# Distance to the site's neighbours and change in volume per atom across point defects in crystals that contain hafnium

Below are calculated values of the distance to the site's neighbours and change in volume per atom for 17 point defects in crystals that contain hafnium. The method throughout was PET-OMAD-S, run in UPET.

```
crystal,crystal structure,defect,mean distance to neighbours (Å),change in volume (%)
HfSi2N4,Imma,12.5% Sb,2.04,4.15
Zr2HfTiN4,P2/m,6.25% S,2.42,3.17
Hf6C5,C2/m,"P-doped, cell of 33 atoms",2.44,2.26
Hf4N3,R3m,8.33% B,2.27,1.49
HfTi3N4,P4/mmm,12.5% C,2.11,0.80
Hf4CoIr3Sb4,P-43m,"Bi-doped, cell of 24 atoms",2.97,0.75
HfWN2,P-6m2,12.5% O,2.26,0.44
HfTiCN,P4/mmm,"25% Zr, +0.5% biaxial strain in the (001) plane",2.24,0.24
HfFe2MoSb2,R3m,"Sc-doped, cell of 24 atoms",2.82,0.05
HfTi3AlN3,P-3m1,5.56% O,2.21,0.03
HfGeO4,Cmmm,"25% F, −0.8% biaxial strain in the (010) plane",2.08,-0.04
Hf2CO,R-3m,14.3% N,2.29,-0.19
Hf3TiC4,Cmmm,8.33% Nb,2.27,-0.74
HfTaV4,F-43m,"Mo-doped, cell of 24 atoms",2.97,-0.79
ZrHfMo4,F-43m,"Ta-doped, cell of 24 atoms",3.12,-0.93
ZrHfCN,P3m1,11.1% W,2.22,-1.26
ZrHfTiN3,P3m1,"W-doped, cell of 24 atoms",2.21,-1.27
```

Sorting by distance to the site's neighbours does not bring the change in volume per atom into any recognisable order here.